## Point defects in crystals that contain cadmium: change in volume per atom and distance to the site's neighbours

The following table contains calculated values of change in volume per atom and distance to the site's neighbours for 9 point defects in crystals that contain cadmium. The calculations were carried out in VASP 6.6.1 with PBEsol.

| crystal | crystal structure | defect | change in volume (%) | mean distance to neighbours (Å) |
|---|---|---|---|---|
| Cd | hcp | 2.78% Li | -1.3 | 3.040 |
| Mg2ZnCdTe4 | P3m1 | In-doped, cell of 32 atoms | 2.3 | 2.931 |
| Cd4TeSe3 | P3m1 | Sb-doped, cell of 32 atoms | 1.7 | 2.925 |
| CdGeAs2 | I-42d | Sn-doped, cell of 32 atoms | 1.5 | 2.693 |
| Mg2CdO3 | C2/m | 8.33% P | 18.5 | 2.553 |
| Cd2HgTe3 | P3m1 | P-doped, cell of 24 atoms | -3.0 | 2.492 |
| Cd3TeO6 | P2_1/c | 16.7% In | 1.7 | 2.350 |
| TiCdH3F3 | Pmmm | 8.33% O | -0.9 | 1.677 |
| CdCO3 | R-3c | 16.7% B | 0.2 | 1.372 |

No clear relation between change in volume per atom and distance to the site's neighbours can be seen in this table. A mean change in volume per atom of 6.8 % is found for the 3 crystals that contain oxygen, and one of 0.0 % for all the others. Of all crystals in the table, Mg2CdO3 with 8.33% P has the largest change in volume per atom, 18.5 %, while P-doped Cd2HgTe3 has the smallest change in volume per atom, -3.0 %.